## A look at ionisation energy, minimum direct gap and electron affinity across films that contain aluminium

We calculated ionisation energy, minimum direct gap and electron affinity for 7 films that contain aluminium with LAK, using VASP, and put the results in the table below. For the structures, we started from ones relaxed with HSE06.

<table>
<tr><th>crystal</th><th>crystal structure</th><th>film</th><th>ionisation energy (eV)</th><th>minimum direct gap (eV)</th><th>electron affinity (eV)</th></tr>
<tr><td>Al2BAs3(010)</td><td>Imm2</td><td>11.4 Å</td><td>4.883</td><td>1.429</td><td>3.9</td></tr>
<tr><td>AlCdAsSe(11-20)</td><td>R3m</td><td>6.2 Å</td><td>5.606</td><td>1.476</td><td>4.1</td></tr>
<tr><td>ZnAlSbTe(11-20)</td><td>R3m</td><td>8.7 Å</td><td>5.230</td><td>2.057</td><td>3.6</td></tr>
<tr><td>ZnAlAsSe(11-20)</td><td>R3m</td><td>8.0 Å</td><td>5.920</td><td>2.687</td><td>3.5</td></tr>
<tr><td>Al4GaAsP4(010)</td><td>Cm</td><td>3.9 Å</td><td>6.196</td><td>2.802</td><td>3.5</td></tr>
<tr><td>AlBN2(11-20)</td><td>R3m</td><td>8.5 Å</td><td>5.237</td><td>3.004</td><td>2.2</td></tr>
<tr><td>SrAlGaS4(101)</td><td>P4/nbm</td><td>9.2 Å</td><td>6.345</td><td>3.133</td><td>3.2</td></tr>
</table>

Roughly speaking, crystals with a larger minimum direct gap tend to have a higher ionisation energy too. AlBN2(11-20) and ZnAlAsSe(11-20) don't follow the trend. The minimum direct gap of AlBN2(11-20) is 3.004 eV, that of ZnAlAsSe(11-20) 2.687 eV, yet AlBN2(11-20) has the lower ionisation energy: 5.237 eV against 5.920 eV. The range of ionisation energy runs from 4.883 eV for Al2BAs3(010) up to 6.345 eV for SrAlGaS4(101).